## Computed elastic constant C33, elastic constant C11, longitudinal speed of sound and bulk modulus for a set of crystals of space group P-3m1

This entry collects elastic constant C33, elastic constant C11, longitudinal speed of sound and bulk modulus for 6 crystals of space group P-3m1. The values come from PBEsol calculations carried out in VASP.

\begin{tabular}{lrrrr}
\hline
crystal & C33 (GPa) & C11 (GPa) & longitudinal speed of sound (km/s) & bulk modulus (GPa) \\
\hline
SrMg2As2 & 89.4 & 101.87 & 5.11 & 51 \\
NaCrS2 & 110.2 & 132.97 & 5.95 & 66 \\
LaY2N3 & 306.4 & 283.04 & 6.76 & 155 \\
Al2CuRu3 & 447.0 & 406.86 & 6.41 & 227 \\
PdRu & 429.6 & 440.63 & 5.60 & 261 \\
CuIr & 392.5 & 470.16 & 4.95 & 253 \\
\hline
\end{tabular}

As a rule, though not always, a higher elastic constant C11 comes with a higher bulk modulus. The tendency does not hold for CuIr and PdRu. Although CuIr has a higher elastic constant C11 (470.16 GPa, against 440.63 GPa for PdRu), its bulk modulus of 253 GPa is lower than the 261 GPa of PdRu. PdRu has the highest bulk modulus in the table, at 261 GPa, while SrMg2As2 has the lowest, at 51 GPa.